## A table of crystals of space group Pmm2 with their densities of states near the Fermi level

We calculated the densities of states near the Fermi level of 10 crystals of space group Pmm2 with rSCAN in VASP 6.6.1, and the table collects the results. Each crystal structure had been relaxed with r2SCAN beforehand. The mean atomic mass was obtained from the chemical formula rather than from the calculations.

| crystal | DOS within 0.2 eV of the Fermi level (states/eV per atom) | mean atomic mass (u) |
|---|---|---|
| WMo3C4 | 0.191 | 65 |
| Si3Ge2SnC2 | 0.251 | 47 |
| Ag5AuSn2 | 0.284 | 122 |
| In2AgAu4Sn | 0.322 | 156 |
| Nb3AlCN3 | 0.325 | 45 |
| Ti3TaSi4 | 0.425 | 55 |
| Nb3VCN3 | 0.520 | 48 |
| TaVNi6 | 0.725 | 73 |
| Nb3Al2Mo3 | 0.884 | 78 |
| Ta3Nb3Al2 | 1.294 | 109 |

Knowing the mean atomic mass of a crystal in this table says little about its density of states near the Fermi level. Of the crystals listed, 3 contain aluminium. Their mean density of states near the Fermi level is 0.834 states/eV per atom, compared with 0.388 states/eV per atom for the others. The highest density of states near the Fermi level belongs to Ta3Nb3Al2, at 1.294 states/eV per atom. The lowest belongs to WMo3C4, at 0.191 states/eV per atom.

Calculations of this kind do not show whether all of these crystals can be made. Some of them exist only on paper.